Calculations with PBEsol in VASP 6.6.1 have now been completed for 9 crystals of space group C2/m, and the table presents the resulting density, volume per atom and formation energy.

\begin{tabular}{lrrr}
\hline
crystal & density (g/cm³) & volume per atom (Å³) & formation energy (eV/atom) \\
\hline
Cr2CoNiO8 & 4.521 & 10.7 & -1.5077 \\
Ag3Au5Sn8 & 10.422 & 22.5 & -0.1456 \\
Mn2PdIr & 12.621 & 13.4 & -0.0300 \\
In3Cu5O4 & 6.205 & 16.2 & -0.4313 \\
CdCu2SnO4 & 6.293 & 13.9 & -1.0759 \\
LiCo2AgO4 & 6.592 & 9.3 & -1.0574 \\
LiCu7O4 & 5.697 & 12.5 & -0.5898 \\
MgTa2O6 & 7.208 & 12.3 & -2.8704 \\
In2Pd3Bi2 & 10.662 & 21.5 & -0.3621 \\
\hline
\end{tabular}

The values of formation energy are bounded by those of Mn2PdIr and MgTa2O6, at -0.0300 eV/atom and -2.8704 eV/atom respectively. The table shows a tendency for formation energy and volume per atom to increase together, though not without exceptions. This does not hold for Mn2PdIr and In3Cu5O4. The formation energy is -0.0300 eV/atom for Mn2PdIr and -0.4313 eV/atom for In3Cu5O4, while the volume per atom is 13.4 Å³ and 16.2 Å³, so the volume per atom of Mn2PdIr is smaller. The tendency is not followed by LiCo2AgO4 and MgTa2O6 either. For LiCo2AgO4 the formation energy is -1.0574 eV/atom and for MgTa2O6 it is -2.8704 eV/atom, so that LiCo2AgO4 has the higher formation energy. Its volume per atom, however, is smaller: 9.3 Å³ for LiCo2AgO4 against 12.3 Å³ for MgTa2O6.